# Germanium vacancies in crystals that contain germanium: outward shift of the neighbours and defect formation energy

Below are outward shift of the neighbours and defect formation energy for 19 germanium vacancies in crystals that contain germanium. The values come from PET-MAD-S 1.6 calculations run in UPET 0.3.1.

| crystal | crystal structure | defect | mean outward shift of neighbours (Å) | defect formation energy (eV) |
|---|---|---|---|---|
| Si2GeC | P3m1 | Ge vacancy, cell of 35 atoms | -0.371 | -0.4 |
| Ge3C | P6_3mc | Ge vacancy (next to 3 C), cell of 31 atoms | 0.003 | 0.7 |
| Li2CdGe | Heusler | Ge vacancy, cell of 31 atoms | -0.001 | 0.8 |
| WSiGe | Cm | Ge vacancy (next to 2 Ge, 3 Si and 5 W), cell of 35 atoms | -0.068 | 1.1 |
| GeSn3 | P-4m2 | Ge vacancy, −1.6% biaxial strain in the (001) plane, cell of 31 atoms | -0.427 | 1.6 |
| GeSnSe4 | – | Ge vacancy, sheet, cell of 35 atoms | -0.300 | 1.7 |
| Ge7Sn | P3m1 | Ge vacancy (site 3 of 7), cell of 31 atoms | -0.543 | 1.9 |
| Ge | P4_32_12 | Ge vacancy (site 1 of 2), cell of 23 atoms | 0.222 | 2.0 |
| SiGe15 | Pm | Ge vacancy (site 2 of 15), cell of 31 atoms | -0.305 | 2.6 |
| SiGe9 | R3m | Ge vacancy (site 5 of 9), cell of 29 atoms | -0.343 | 2.6 |
| Si5Ge7 | P3m1 | Ge vacancy (site 5 of 7), cell of 47 atoms | -0.314 | 2.6 |
| SiGe7 | C2/m | Ge vacancy (site 4 of 5), cell of 31 atoms | -0.343 | 2.8 |
| Nb3Ge | Pm-3n | Ge vacancy, cell of 31 atoms | -0.007 | 2.9 |
| V3Ge | Pm-3n | Ge vacancy, cell of 31 atoms | -0.037 | 2.9 |
| Si2GeSn | P-4m2 | Ge vacancy, cell of 31 atoms | -0.358 | 3.4 |
| Si3GeSn | R3m | Ge vacancy (site 1 of 2), cell of 29 atoms | -0.594 | 3.9 |
| Si2Ge | Pm | Ge vacancy (site 2 of 4), cell of 23 atoms | -0.117 | 3.9 |
| Si3Ge | P3m1 | Ge vacancy, −1.5% biaxial strain in the (0001) plane, cell of 35 atoms | -0.303 | 3.9 |
| Si7Ge | P-43m | Ge vacancy, cell of 31 atoms | -0.243 | 4.1 |

0.222 Å for the Ge vacancy in Ge is the largest outward shift of the neighbours listed. The smallest is -0.594 Å, for the Ge vacancy in Si3GeSn. Here the outward shift of the neighbours varies without a clear connection to the defect formation energy. Split the table into the 5 crystals that contain tin and the rest. The mean outward shift of the neighbours is -0.444 Å in the first group and -0.159 Å in the second. The defects are neutral. Their energies refer to atoms exchanged with the pure elements.